Computed band gaps of crystals that contain barium

Listed below are 7 crystals that contain barium together with their band gaps. The values come from LDA calculations performed in FLEUR. Structural relaxation was carried out beforehand with PBE, and the resulting structures were used without further change. The mean atomic mass is not a calculated result but follows directly from the chemical formula.

```
crystal	mean atomic mass (u)	band gap (eV)
Ba2ZrTiO6 (Fm-3m)	50.97	2.250
Ba2TiO4 (I4/mmm)	55.22	1.708
Ba2ZrNbO6 (Fm-3m)	55.48	0.000
BaSrSi4 (C222_1)	56.22	0.000
BaSi2 (CdI2 type)	64.50	0.000
Ba2HfO4 (I4/mmm)	73.88	3.313
BaCu2Se2 (I4/mmm)	84.47	0.397
```

For Ba2TiO4 the mean atomic mass is 55.22 u and the band gap 1.708 eV. For BaSrSi4 the values are 56.22 u and 0.000 eV, so only the band gap differs appreciably. In this set of crystals, the band gap shows no clear dependence on the mean atomic mass. The 4 crystals that contain oxygen have a mean band gap of 1.818 eV, compared with 0.132 eV for the others.

Calculations with LDA usually underestimate band gaps relative to measurement.